Crystals of space group Im-3m: effective electron mass and density

Below are 9 crystals of space group Im-3m. For each, the table gives effective electron mass and density, calculated with LDA in VASP 6.6.1.

```
crystal	electron mass (mₑ)	density (g/cm³)
MoTe3O12	0.34	5.24
Rb4CaCd3Cl12	0.34	3.54
Ba4ZrPb3O12	0.24	8.02
Cs3KCl4	0.44	4.00
CsK3Cl4	0.39	3.07
Ba4Zr3PbO12	0.37	6.95
Rb4Ca3CdCl12	0.45	2.97
Ba4Zr3SnO12	0.62	6.61
Ba4Zr3HfO12	0.46	6.92
```

Compare the two ends. Ba4ZrPb3O12 shows the highest density, 8.02 g/cm³. Rb4Ca3CdCl12 shows the lowest density, 2.97 g/cm³. Knowing the effective electron mass of a crystal here does not help predict its density. With LDA, volumes tend to be slightly too small. The densities are then slightly too high.